### Computed density and mean nearest-neighbour distance across crystals of two elements

None of the values below were measured. The density and mean nearest-neighbour distance of these 11 crystals of two elements were calculated with PET-OMat-S in UPET. The mean atomic mass is not a result of the calculations. It follows directly from the chemical formula.

| crystal | structure | mean atomic mass (u) | density (g/cm³) | mean nearest-neighbour distance (Å) |
|---|---|---|---|---|
| YH3 | ReO3 type | 22.98 | 2.0 | 2.13 |
| Si4C | C2 | 24.87 | 2.6 | 2.06 |
| Si7Ge | C2/m | 33.65 | 2.7 | 2.37 |
| SrAl2 | P6/mmm | 47.19 | 2.9 | 2.93 |
| TiO | C2/m | 31.93 | 4.9 | 2.05 |
| TiZn3 | Cu3Au type | 61.00 | 6.7 | 2.77 |
| Si3Pb5 | R3m | 140.03 | 6.9 | 2.72 |
| AlNi2 | I4/mmm | 48.12 | 6.9 | 2.45 |
| Rh2Sn | Pnma | 108.18 | 11.1 | 2.67 |
| Cu2Pt | Cmcm | 107.39 | 13.5 | 2.61 |
| AuPd2 | CdI2 type | 136.60 | 14.0 | 2.80 |

As a rule, mean atomic mass and mean nearest-neighbour distance rise together in this table. Not every pair fits. With a mean atomic mass of 108.18 u, Rh2Sn is ahead of SrAl2 at 47.19 u, but its mean nearest-neighbour distance of 2.67 Å is smaller than the 2.93 Å of SrAl2. TiO and YH3 break the pattern too: TiO has the higher mean atomic mass of the two (31.93 u against 22.98 u), yet its mean nearest-neighbour distance of 2.05 Å is smaller than the 2.13 Å of YH3.